**Computed defect formation energy and density of states near the Fermi level in point defects in crystals that contain aluminium**

For 8 point defects in crystals that contain aluminium I calculated the defect formation energy and density of states near the Fermi level with PBEsol, using the unnamed code, and the following table sets out the results.

| crystal | crystal structure | defect | defect formation energy (eV) | DOS within 0.4 eV of the Fermi level (states/eV per atom) |
|---|---|---|---|---|
| Al6PN5 | P3m1 | N vacancy (site 5 of 5), cell of 35 atoms | 5.8 | 0.17 |
| Al5Cu4Ag | Cm | Cu vacancy (next to 2 Ag, 7 Al and 3 Cu), cell of 29 atoms | 0.8 | 0.21 |
| Al6CoNiCu2 | P3m1 | Al vacancy (next to 3 Cu and 3 Ni), cell of 29 atoms | 2.3 | 0.30 |
| Al7Cu | P2/m | Al vacancy (site 4 of 5), cell of 31 atoms | 0.7 | 0.38 |
| NbAl6W | P4/mmm | Nb vacancy, cell of 31 atoms | 2.3 | 0.41 |
| SrCaZr2Al8 | R3m | Al interstitial, cell of 37 atoms | 3.0 | 0.43 |
| ThLuAl6 | P-6m2 | Lu-on-Al antisite (12-fold site), cell of 24 atoms | 1.0 | 0.43 |
| HfNbAlC | P-3m1 | Al vacancy, cell of 31 atoms | 3.2 | 0.45 |

If there is a connection between defect formation energy and density of states near the Fermi level in these crystals, the table does not show it clearly. The mean defect formation energy is 1.3 eV for the 3 crystals that contain copper and 3.1 eV for all others. Every defect considered is neutral, and I measure its energy against the pure elements as the source and sink of atoms.